Using VASP 6.6.1 at the PBEsol level, we calculated the density of states near the Fermi level, surface energy and mean nearest-neighbour distance of 7 films with (110) faces. The values are listed below.

| crystal | crystal structure | film | DOS within 0.2 eV of the Fermi level (states/eV per atom) | surface energy (J/m²) | mean nearest-neighbour distance (Å) |
|---|---|---|---|---|---|
| Al2CoNi(110) | P4/mmm | 8.0 Å | 0.6 | 2.061 | 2.417 |
| NbW4(110) | I4/mmm | 9.0 Å | 0.7 | 3.355 | 2.669 |
| SrCd(110) | CsCl type | 8.4 Å | 1.0 | 0.613 | 3.379 |
| YHg(110) | CsCl type | 15.6 Å | 1.2 | 1.035 | 3.143 |
| EuS(110) | rock salt | 12.1 Å | 1.6 | 1.066 | 2.806 |
| Ti2ZnPd(110) | P4/mmm | 4.5 Å | 1.7 | 1.796 | 2.643 |
| Rh(110) | fcc | 5.3 Å | 2.3 | 2.963 | 2.582 |

NbW4(110) has the highest surface energy in the table, at 3.355 J/m², whereas the lowest surface energy belongs to SrCd(110), at 0.613 J/m². There is a general tendency for the surface energy to fall as the mean nearest-neighbour distance rises: a larger mean nearest-neighbour distance mostly goes with a lower surface energy. Compare NbW4(110) with Al2CoNi(110): NbW4(110) has the larger mean nearest-neighbour distance (2.669 Å against 2.417 Å) but the higher surface energy (3.355 J/m² against 2.061 J/m²). A similar mean nearest-neighbour distance does not imply a similar surface energy. For NbW4(110) and Ti2ZnPd(110) the mean nearest-neighbour distances are 2.669 Å and 2.643 Å, whereas the surface energies are 3.355 J/m² and 1.796 J/m².